**Density and mean nearest-neighbour distance of crystals of two elements**

This table holds calculated density and mean nearest-neighbour distance for 10 crystals of two elements. The calculations used PET-OMat-S and were run in UPET. Mean atomic mass comes from the chemical formula, not from the calculations.

| crystal | density (g/cm³) | mean atomic mass (u) | mean nearest-neighbour distance (Å) |
|---|---|---|---|
| InAg2 (Amm2) | 9.2 | 110.2 | 2.94 |
| TiO2 (P3_121) | 2.2 | 26.6 | 1.82 |
| TaCu (NiAs type) | 12.4 | 122.2 | 2.45 |
| HoN (rock salt) | 10.3 | 89.5 | 2.44 |
| ZrSi (NiAs type) | 4.8 | 59.7 | 2.76 |
| HfSi (Cmmm) | 9.6 | 103.3 | 2.70 |
| Na2Se (antifluorite) | 2.6 | 41.7 | 2.97 |
| FePt (C2/m) | 16.0 | 125.5 | 2.55 |
| NbGe3 (Pm-3n) | 7.5 | 77.7 | 2.66 |
| Si3C2 (R-3m) | 3.1 | 21.7 | 1.95 |

FePt and TiO2 mark the two ends of the density range. The value is 16.0 g/cm³ for FePt and 2.2 g/cm³ for TiO2. Where the mean atomic mass is higher, the density is mostly higher too. InAg2 and HoN go against this tendency. InAg2 has the higher mean atomic mass of the two (110.2 u against 89.5 u). Yet its density is lower: 9.2 g/cm³ against 10.3 g/cm³. The volume per atom of InAg2 is 19.787 Å³, against 14.487 Å³ for HoN. This explains why InAg2 is less dense despite its heavier atoms. Density is mean atomic mass over volume per atom.